This table gives computed formation energy and mean nearest-neighbour distance for 14 crystals that contain hafnium. The calculations used PBEsol as implemented in VASP 6.6.1. The mean atomic mass column requires no calculation. The formula alone determines it.

```
crystal        structure  formation energy (eV/atom)  mean atomic mass (u)  mean nearest-neighbour distance (Å)
Hf3V2Al3        P6_3/mcm                      −0.278                  89.8                                2.684
HfSn2N4           P2_1/m                      −0.418                  67.4                                2.038
Hf7TaSi8            Pmmm                      −0.505                 103.4                                2.684
HfRuTe      half-Heusler                      −0.650                 135.7                                2.692
HfTiSe4             Cmmm                      −1.071                  90.4                                2.538
HfNbP2             P-3m1                      −1.105                  83.3                                2.517
Zr3HfMo2N6         P-3m1                      −1.202                  60.7                                2.230
Zr2HfTiS8           Pmm2                      −1.228                  55.4                                2.565
Hf4AlN3         P6_3/mmc                      −1.609                  97.9                                2.313
Zr5HfN6               Cm                      −1.929                  59.9                                2.263
Hf2WGeO8            Pmm2                      −2.553                  61.8                                2.014
HfNbO4              P2_1                      −3.080                  55.9                                2.047
Sr3HfNb2O9        P4/mmm                      −3.134                  51.4                                2.182
Hf3VO8              C2/m                      −3.275                  59.5                                1.989
```

The formation energy spans from −3.275 eV/atom for Hf3VO8 to −0.278 eV/atom for Hf3V2Al3. In most cases, the crystals with a higher formation energy also have a higher mean atomic mass. HfSn2N4 and Hf4AlN3 run against this trend. HfSn2N4 has the higher formation energy (−0.418 eV/atom against −1.609 eV/atom). Yet its mean atomic mass is lower (67.4 u against 97.9 u). The comparison of Hf3V2Al3 with HfRuTe gives another counterexample. For Hf3V2Al3, the formation energy is −0.278 eV/atom, and for HfRuTe, it is −0.650 eV/atom. Despite the higher formation energy, Hf3V2Al3 has a mean atomic mass of 89.8 u, which is lower than the 135.7 u of HfRuTe. The mean formation energy is −3.010 eV/atom over the 4 crystals that contain oxygen. It is −0.999 eV/atom over the remaining crystals.